# Band gap and formation energy for a set of crystals of space group R3

Listed here are 7 crystals of space group R3 with their band gap and formation energy, each obtained from a PBEsol calculation in SIESTA. As is usual for PBEsol, the band gaps here are likely smaller than measured ones.

```
crystal    band gap (eV)  formation energy (eV/atom)
AlAs2N3            0.000                      0.0666
AlCo4Ge3           0.000                     −0.3298
Co8Si7Ge           0.000                     −0.6663
NaLiNb2S6          0.661                     −1.0228
AlGa2N3            2.657                     −1.0439
ScAl2BiO6          2.849                     −2.7459
LaAl2SbO6          2.913                     −2.8177
```

Where the band gap is larger, the formation energy is usually lower.